## Computed values for point defects in crystals that contain tin: change in volume per atom, gap between filled and empty levels and distance to the site's neighbours

For 6 point defects in crystals that contain tin, the change in volume per atom, gap between filled and empty levels and distance to the site's neighbours were calculated with r2SCAN, using the unnamed plane-wave code, and are collected in the table below.

| crystal | crystal structure | defect | change in volume (%) | gap between filled and empty levels (eV) | mean distance to neighbours (Å) |
|---|---|---|---|---|---|
| Mg2SiSnO6 | R3 | Ge-doped, cell of 70 atoms | 0.8 | 4.350 | 1.91 |
| Si3GeSn2N8 | Pm | Sb-doped, cell of 28 atoms | 0.1 | 0.205 | 2.03 |
| SnSiO4 | I-4 | Bi-doped, cell of 30 atoms | 6.4 | 0.628 | 2.09 |
| SnO2 | Pbcn | Br-doped, cell of 24 atoms | 8.4 | 0.000 | 2.52 |
| Si5Ge4Sn | Imm2 | S-doped, cell of 50 atoms | 0.3 | 0.000 | 2.53 |
| GeSnSb2Te5 | Cm | As-doped, cell of 36 atoms | -0.9 | 0.000 | 2.84 |

- If we take only the 3 crystals that contain germanium, the mean gap between filled and empty levels is 0.068 eV. The crystals outside this group give a mean of 1.659 eV.
- The gap between filled and empty levels mostly runs against the distance to the site's neighbours: crystals with a larger distance to the site's neighbours generally show a smaller gap between filled and empty levels.
- Not every pair follows the tendency. Bi-doped SnSiO4 has the larger distance to the site's neighbours (2.09 Å, compared with 2.03 Å for Sb-doped Si3GeSn2N8), yet its gap between filled and empty levels is larger (0.628 eV, compared with 0.205 eV).